Calculations with PBEsol in GPAW gave the ionisation energy and band gap listed here. The table holds 12 films that contain tin. Geometry: relaxed with PBE before the calculations shown here.

```
crystal,crystal structure,film,ionisation energy (eV),band gap (eV)
Hf2Sn3O10(110),–,"7 Å, Hf at the surface",6.092,1.7
Zr2SnO6(010),–,"8 Å, Sn at the surface",5.890,1.6
HfSnO4(010),P2_1/m,5.2 Å,6.198,1.6
Rb2SnBr6(111),Fm-3m,12.7 Å,6.305,1.4
Si3Sn(11-20),R3m,"8.1 Å, H-capped",4.567,1.2
SiSn(110),zinc blende,"8.6 Å, H-capped",4.593,1.1
SiGeSn2(11-20),R3m,"6.5 Å, H-capped",4.732,1.1
HfSnS4(110),Imma,10.4 Å,6.250,1.0
PbSnS2(10-10),R-3m,7.3 Å,5.062,0.8
GeSnSb2Te5(010),Cm,12.4 Å,4.482,0.6
GeSn2C(11-20),R3m,4.0 Å,4.457,0.5
SrSnN2(100),P4/nmm,8.0 Å,3.758,0.2
```

Rb2SnBr6(111) has the highest ionisation energy, at 6.305 eV. SrSnN2(100) has the lowest, at 3.758 eV. Sort the crystals by band gap. The ionisation energy then mostly rises along the list. So a larger band gap tends to go with a higher ionisation energy. Hf2Sn3O10(110) and Rb2SnBr6(111) are one exception. The band gap of Hf2Sn3O10(110) is larger (1.7 eV against 1.4 eV). But its ionisation energy is lower (6.092 eV against 6.305 eV).